Calculated values (LDA, GPAW) of the energy above the bulk and density of states near the Fermi level are tabulated for 8 single layers.

<table>
<tr><th>crystal</th><th>energy above the bulk (J/m²)</th><th>DOS within 0.2 eV of the Fermi level (states/eV per atom)</th></tr>
<tr><td>Ni2TeSe</td><td>0.71</td><td>1.3</td></tr>
<tr><td>TaTeS</td><td>0.28</td><td>0.8</td></tr>
<tr><td>ZrTe2</td><td>0.36</td><td>0.3</td></tr>
<tr><td>NbBiCl</td><td>0.13</td><td>0.5</td></tr>
<tr><td>HfTe2</td><td>0.30</td><td>0.3</td></tr>
<tr><td>VS2</td><td>0.35</td><td>0.8</td></tr>
<tr><td>TiSe2</td><td>0.32</td><td>0.3</td></tr>
<tr><td>WS2</td><td>0.20</td><td>0.4</td></tr>
</table>

Sorting by the energy above the bulk gives no clear ordering of the density of states near the Fermi level.